**Density of states near the Fermi level, surface energy and work function in films that contain silicon**

The table holds the density of states near the Fermi level, surface energy and work function of 10 films that contain silicon. All values are my own calculations with PBE, run in CP2K.

```
crystal	crystal structure	film	DOS within 0.2 eV of the Fermi level (states/eV per atom)	surface energy (J/m²)	work function (eV)
PdPtSiGe(010)	Pmc2_1	18.5 Å	0.4	1.69	4.78
Ti2Ni2SiGe(100)	Pmn2_1	7.4 Å	1.1	2.34	4.24
NiPdSiGe(010)	Pmn2_1	17.1 Å	0.4	1.27	4.77
Co2NiSi6(100)	I4/mmm	7.6 Å	0.5	1.58	4.99
CoNiSi2(110)	Pmm2	4.4 Å	0.8	1.32	4.91
TaNbSi(11-20)	P3m1	5.0 Å	0.9	1.92	4.26
HfSi2(100)	Fddd	5.1 Å	0.4	1.83	3.68
SiGeC(11-20)	P3m1	8.3 Å	0.3	0.74	4.41
TiMoSi2(100)	Pmn2_1	4.0 Å	0.9	1.94	4.49
ZrSi2(001)	Cmcm	7.4 Å	0.4	1.55	4.48
```

The highest density of states near the Fermi level here belongs to Ti2Ni2SiGe(100), at 1.1 states/eV per atom. At the other end is SiGeC(11-20), with 0.3 states/eV per atom. There is a tendency for the density of states near the Fermi level to be higher in crystals whose surface energy is higher, but it does not hold for every pair. HfSi2(100) does not fit this: its surface energy is higher than that of CoNiSi2(110) (1.83 J/m² against 1.32 J/m²), yet its density of states near the Fermi level is lower (0.4 states/eV per atom against 0.8 states/eV per atom).